Calculated band gaps for crystals that contain phosphorus

This table holds calculated values of band gaps for 10 crystals that contain phosphorus. The calculations used LDA and were run in Quantum ESPRESSO. Before these calculations, all structures were relaxed with a different method, PBE+D3(BJ). The mean atomic mass is not a result of the calculations. It follows directly from the formula.

| crystal | structure | band gap (eV) | mean atomic mass (u) |
|---|---|---|---|
| AlAgPCl | R3m | 0.00 | 50.3 |
| Al2PN | P-6m2 | 0.30 | 24.7 |
| Ti2PTe2 | R-3m | 0.00 | 76.4 |
| AsPS3 | C2/m | 0.45 | 40.4 |
| AsPTe3 | C2/m | 0.15 | 97.7 |
| Al3B3P2N4 | Amm2 | 0.00 | 19.3 |
| AsPSe3 | C2/m | 0.20 | 68.6 |
| Al2Sb4As3P3 | P3m1 | 0.00 | 71.6 |
| Pd3P2S8 | P-3m1 | 1.36 | 49.1 |
| AlB7P2N6 | Pm | 0.00 | 15.5 |

Each step in AsPS3 0.45 eV, AsPSe3 0.20 eV, AsPTe3 0.15 eV takes one element one period further down its group, and each step lowers the band gap. Across the table, the band gap and the mean atomic mass vary without a clear connection. The mean band gap is 0.06 eV for the 5 crystals that contain aluminium and 0.43 eV for the remaining ones. Measured band gaps are usually larger than those calculated with LDA.